**Table of minimum direct gaps for crystals of space group Pnma**

In this experiment 13 crystals of space group Pnma were calculated with PBE0@PBE in GPAW, and their minimum direct gaps are set out below. The structures used here come from an earlier relaxation carried out with r2SCAN. Only the mean atomic mass is not a computed value. It is given by the formula of each crystal.

\begin{tabular}{lrr}
\hline
crystal & minimum direct gap (eV) & mean atomic mass (u) \\
\hline
TaTlS3 & 1.9 & 96 \\
CdSnO3 & 3.2 & 56 \\
BiSI & 3.3 & 123 \\
BaH2 & 5.2 & 46 \\
CsBaI3 & 5.5 & 130 \\
PbCl2 & 5.7 & 93 \\
BaO2 & 6.1 & 56 \\
CsCSN & 6.3 & 48 \\
SrZrO3 & 6.4 & 45 \\
GaPO4 & 6.6 & 27 \\
NaZnF3 & 7.2 & 29 \\
LiZnF3 & 7.5 & 26 \\
CaF2 & 10.8 & 26 \\
\hline
\end{tabular}

On the whole, the minimum direct gap is smaller where the mean atomic mass is higher. CsBaI3 and CdSnO3 do not fit the pattern. With 130 u, CsBaI3 has a higher mean atomic mass than CdSnO3 with 56 u, yet the minimum direct gap of CsBaI3 (5.5 eV) is larger than that of CdSnO3 (3.2 eV). CaF2 shows the largest minimum direct gap in the table (10.8 eV), TaTlS3 the smallest (1.9 eV).